Below are 9 chlorine-doped crystals with their substitution energy and change in volume per atom. The values come from calculations with r2SCAN, run in the unnamed code.

```
crystal    crystal structure                      defect  substitution energy (eV)  change in volume (%)
TiNbS4                  Cmmm  Cl-doped, cell of 24 atoms                      −0.9                   1.0
GeSnSeS3                C2/m  Cl-doped, cell of 24 atoms                      −0.9                   0.9
PdTe               NiAs type  Cl-doped, cell of 32 atoms                      −0.1                  −0.6
PdS                   P4_2/m  Cl-doped, cell of 32 atoms                       0.4                   0.8
Cd3Se2S                   Cm  Cl-doped, cell of 36 atoms                       0.7                   1.9
Nb6AlSiC4              P-6m2  Cl-doped, cell of 48 atoms                       2.8                   2.3
TaNbO5                    Pm  Cl-doped, cell of 28 atoms                       3.5                   0.9
WMoN2               P6_3/mmc  Cl-doped, cell of 32 atoms                       5.0                   3.2
BN                  wurtzite  Cl-doped, cell of 72 atoms                      13.7                   2.4
```

A higher substitution energy goes with a larger change in volume per atom in most cases here. Not every pair fits. For Cl-doped PdS the substitution energy is 0.4 eV, for Cl-doped TiNbS4 it is −0.9 eV, so Cl-doped PdS has the higher substitution energy. Its change in volume per atom, 0.8 %, is still smaller than that of Cl-doped TiNbS4, 1.0 %. Cl-doped TaNbO5 against Cl-doped Cd3Se2S is a further exception. For Cl-doped TaNbO5 the substitution energy is 3.5 eV, for Cl-doped Cd3Se2S it is 0.7 eV, so Cl-doped TaNbO5 has the higher substitution energy. The change in volume per atom of Cl-doped TaNbO5 is 0.9 %, which is smaller than 1.9 %. At 3.2 %, the change in volume per atom of Cl-doped WMoN2 is the largest here. The change in volume per atom of Cl-doped PdTe, −0.6 %, is the smallest. The defects are neutral. Their energies are for atoms exchanged with the pure elements.